# Comparing substitution energy and change in volume per atom across boron-doped crystals

We use VASP with PBE to calculate the substitution energy and change in volume per atom of 8 boron-doped crystals. The table shows the results.

```
crystal  crystal structure                                                               defect  substitution energy (eV)  change in volume (%)
Si3N4               P6_3/m                                            B-doped, cell of 28 atoms                      2.61                −2.449
Si5SnC6                 R3                                            B-doped, cell of 24 atoms                      1.46                 1.862
SiGe                 P-3m1  B-doped, −1.2% biaxial strain in the (0001) plane, cell of 32 atoms                      0.50                −0.871
TaSiC2               P-4m2                                            B-doped, cell of 32 atoms                      0.48                 0.912
Al2GaN3               P3m1                                            B-doped, cell of 48 atoms                      0.32                −2.452
V3CN2                P-3m1                                            B-doped, cell of 24 atoms                      0.31                 0.594
TaC                 I4/mmm   B-doped, −1.6% biaxial strain in the (001) plane, cell of 32 atoms                      0.22                 0.328
Ta4WC5                R-3m                                            B-doped, cell of 40 atoms                      0.01                 0.391
```

The substitution energy does not follow the change in volume per atom in any clear way here. The change in volume per atom is almost the same for B-doped Si3N4 (−2.449 %) and B-doped Al2GaN3 (−2.452 %). Their substitution energies, 2.61 eV and 0.32 eV, are clearly different. The mean substitution energy is 1.26 eV for the 4 crystals that contain silicon, compared with 0.21 eV for the rest of the table. B-doped Si3N4 has the highest substitution energy in the table (2.61 eV), and B-doped Ta4WC5 has the lowest substitution energy (0.01 eV).